**Calculated mean nearest-neighbour distance, band gap and density of crystals of space group P4/mmm that contain oxygen**

The table below lists the calculated mean nearest-neighbour distance, band gap and density of 10 crystals of space group P4/mmm that contain oxygen, obtained with PBE+U in SIESTA. The mean atomic mass is included for reference. It follows from the formula and is not an outcome of the calculations.

```
crystal     mean nearest-neighbour distance (Å)  band gap (eV)  mean atomic mass (u)  density (g/cm³)
Cs2BaV4O12                                1.931           2.84                  42.0             3.43
SrCaTi2O6                                 2.122           2.25                  31.9             4.36
Sr3HfTi2O9                                2.153           2.19                  45.4             5.77
Sr3Ti2PbO9                                2.163           0.53                  47.3             5.77
Sr2ZrTiO6                                 2.178           2.59                  41.0             5.03
Ba3HfTi2O9                                2.193           1.99                  55.3             6.67
Ba3Ti2SnO9                                2.193           1.71                  51.4             6.20
SrCaHf2O6                                 2.227           3.64                  58.1             6.87
SrCaZr2O6                                 2.241           3.22                  40.6             4.71
Ba2HfPbO6                                 2.288           0.80                  75.6             7.96
```

Of all entries, Ba2HfPbO6 shows the largest mean nearest-neighbour distance, 2.288 Å, and Cs2BaV4O12 the smallest, 1.931 Å. There is a general trend for the density to be higher where the mean nearest-neighbour distance is larger. SrCaZr2O6 does not fit this tendency: its mean nearest-neighbour distance is larger than that of Sr3HfTi2O9 (2.241 Å against 2.153 Å), yet its density is lower (4.71 g/cm³ against 5.77 g/cm³).

It is worth keeping in mind that such calculations say nothing about whether every one of these crystals can be made. Some are known only on paper.